## Computed work function and density of states near the Fermi level for films that contain hydrogen

This table covers 9 films that contain hydrogen. The work function and density of states near the Fermi level shown for each were computed with PBE, and the runs were done in GPAW.

```
crystal         crystal structure                    film  work function (eV)  DOS within 0.2 eV of the Fermi level (states/eV per atom)
Ti3H4Cl2(101)                   –  8 Å, Cl at the surface               3.825                                                       0.42
HfTiH4(11-20)                R-3m                   8.2 Å               3.131                                                       0.49
Ti2H3F(111)                     –  10 Å, F at the surface               3.996                                                       0.69
CoNiH2(001)                     –  7 Å, Co at the surface               4.772                                                       0.86
Lu2Ti3H10(110)                  –  8 Å, Lu at the surface               2.790                                                       0.44
TiH2(111)                       –  10 Å, H at the surface               4.158                                                       0.74
Lu5H8N2(111)                    –  14 Å, N at the surface               6.194                                                       0.62
VMoH(010)                      Cm                   7.9 Å               3.964                                                       0.64
LuH2(111)                       –  14 Å, H at the surface               2.977                                                       0.16
```

In this table, CoNiH2(001) has the highest density of states near the Fermi level, at 0.86 states/eV per atom, and LuH2(111) the lowest, at 0.16 states/eV per atom. As a rule, the work function is larger where the density of states near the Fermi level is higher, with some exceptions. The trend does not hold for Ti2H3F(111) and Lu5H8N2(111). With 0.69 states/eV per atom against 0.62 states/eV per atom, Ti2H3F(111) has the higher density of states near the Fermi level, and still its work function, at 3.996 eV, is smaller than that of Lu5H8N2(111), at 6.194 eV. Taking only the 3 crystals that contain lutetium, the mean density of states near the Fermi level is 0.41 states/eV per atom. The remaining crystals average 0.64 states/eV per atom.